Below are calculated values of the maximum atomic spin moment and density of states near the Fermi level for 12 crystals of space group C2/m that contain palladium. The method is PBEsol, and the program is VASP 6.6.1.

\begin{tabular}{lrr}
\hline
crystal & max. spin moment of an atom (μB) & DOS within 0.2 eV of the Fermi level (states/eV per atom) \\
\hline
Ni5Pd & 0.7 & 1.65 \\
Ni3Pd & 0.7 & 1.60 \\
Ni5Pd2 & 0.7 & 1.64 \\
NiPd & 0.8 & 1.54 \\
Ni2PdPt & 0.8 & 1.50 \\
FeAgPd2O4 & 1.7 & 0.65 \\
Co4Pd3 & 1.8 & 0.94 \\
CoPd2Rh & 2.0 & 1.34 \\
FeCo2Pd2 & 2.8 & 0.97 \\
FePd & 2.9 & 0.67 \\
Fe2CoNi3Pd2 & 2.9 & 0.75 \\
MnCoPd2 & 3.6 & 0.95 \\
\hline
\end{tabular}

Of all crystals in the table, Ni5Pd has the highest density of states near the Fermi level, at 1.65 states/eV per atom. The lowest density of states near the Fermi level belongs to FeAgPd2O4, at 0.65 states/eV per atom. Most crystals with a larger maximum atomic spin moment have a lower density of states near the Fermi level. The rule is not strict.

The tendency fails for MnCoPd2 and FeAgPd2O4. Of the two, MnCoPd2 has the larger maximum atomic spin moment, with 3.6 μB against 1.7 μB. But the density of states near the Fermi level of MnCoPd2 is higher: 0.95 states/eV per atom against 0.65 states/eV per atom. The 4 crystals that contain iron have a mean density of states near the Fermi level of 0.76 states/eV per atom. For the others, the mean is 1.40 states/eV per atom.